### Crystals that contain gallium: calculated density and mean nearest-neighbour distance

Below are 17 crystals that contain gallium. Their density and mean nearest-neighbour distance come from r2SCAN+rVV10+SOC calculations carried out in the unnamed plane-wave code. Unlike the other columns, the mean atomic mass comes directly from the formula, not from the calculations.

| crystal | density (g/cm³) | mean nearest-neighbour distance (Å) | mean atomic mass (u) |
|---|---|---|---|
| LiMg2GaS4 (I-42m) | 2.479 | 2.342 | 31.7 |
| AlGa2N3 (Imm2) | 5.250 | 1.904 | 34.7 |
| KMg2GaS4 (I-42m) | 2.609 | 2.415 | 35.7 |
| YSc2Ga2N5 (Imm2) | 5.688 | 2.174 | 38.8 |
| Mg2GaAgS4 (I-42m) | 3.366 | 2.352 | 44.3 |
| GaCuS2 (I-42d) | 4.459 | 2.284 | 49.3 |
| Mg2GaAuS4 (I-42m) | 4.269 | 2.346 | 55.4 |
| Ga3InS4 (P3m1) | 4.148 | 2.380 | 56.5 |
| Ga2Cu2TeS3 (C2) | 5.014 | 2.326 | 61.3 |
| GaInP2 (P-4m2) | 4.515 | 2.417 | 61.6 |
| Ga3InSe4 (P3m1) | 5.178 | 2.497 | 80.0 |
| GaInAs2 (P-4m2) | 5.507 | 2.507 | 83.6 |
| Ga2Cu2Te3S (C2) | 5.760 | 2.400 | 85.2 |
| GaCuTe2 (I-42d) | 5.988 | 2.576 | 97.1 |
| GaInAg2 (P4/mmm) | 9.035 | 2.938 | 100.1 |
| Ga3InTe4 (P3m1) | 5.478 | 2.615 | 104.3 |
| GaInSb2 (P-4m2) | 5.641 | 2.705 | 107.0 |

GaInAg2 has the largest mean nearest-neighbour distance in the table, 2.938 Å, and AlGa2N3 the smallest, 1.904 Å. The mean atomic mass and the mean nearest-neighbour distance tend to rise together: a higher mean atomic mass usually means a larger mean nearest-neighbour distance.

Ga2Cu2TeS3 and KMg2GaS4 go against this tendency: Ga2Cu2TeS3 has the higher mean atomic mass (61.3 u against 35.7 u), yet its mean nearest-neighbour distance, 2.326 Å, is smaller than that of KMg2GaS4, 2.415 Å. A second case of this kind involves YSc2Ga2N5 and LiMg2GaS4. Here YSc2Ga2N5 has the higher mean atomic mass (38.8 u versus 31.7 u), and still the mean nearest-neighbour distance of YSc2Ga2N5, 2.174 Å, is smaller than that of LiMg2GaS4, 2.342 Å. Replacing one element by the next one down its group raises the mean nearest-neighbour distance each time: GaInP2 2.417 Å, GaInAs2 2.507 Å, GaInSb2 2.705 Å.